Below are calculated Drude plasma energy, electron–phonon coupling constant, electron mean free path at 300 K and volume per atom for 6 crystals that contain yttrium. The values come from PBEsol calculations run in the unnamed code.

| crystal | structure | Drude plasma energy (eV) | electron–phonon coupling λ | electron mean free path at 300 K (nm) | volume per atom (Å³) |
|---|---|---|---|---|---|
| Y4O | Pm-3m | 3.780 | 0.691 | 2.48 | 23.236 |
| YTiGe | P4/nmm | 2.504 | 0.328 | 3.43 | 20.350 |
| YTiSn | P4/nmm | 2.426 | 0.298 | 3.57 | 23.276 |
| YRh2 | cubic Laves | 3.595 | 0.266 | 6.69 | 17.185 |
| YRh3B | Pm-3m | 3.849 | 0.249 | 7.31 | 14.292 |
| YCu5 | P6/mmm | 5.744 | 0.247 | 10.18 | 14.274 |

Crystals with a larger electron–phonon coupling constant tend to have a larger volume per atom as well. Y4O and YTiSn do not follow this: Y4O has the larger electron–phonon coupling constant (0.691 against 0.298), but its volume per atom is smaller (23.236 Å³ against 23.276 Å³). Of all entries, the volume per atom is largest for YTiSn, at 23.276 Å³, and smallest for YCu5, at 14.274 Å³.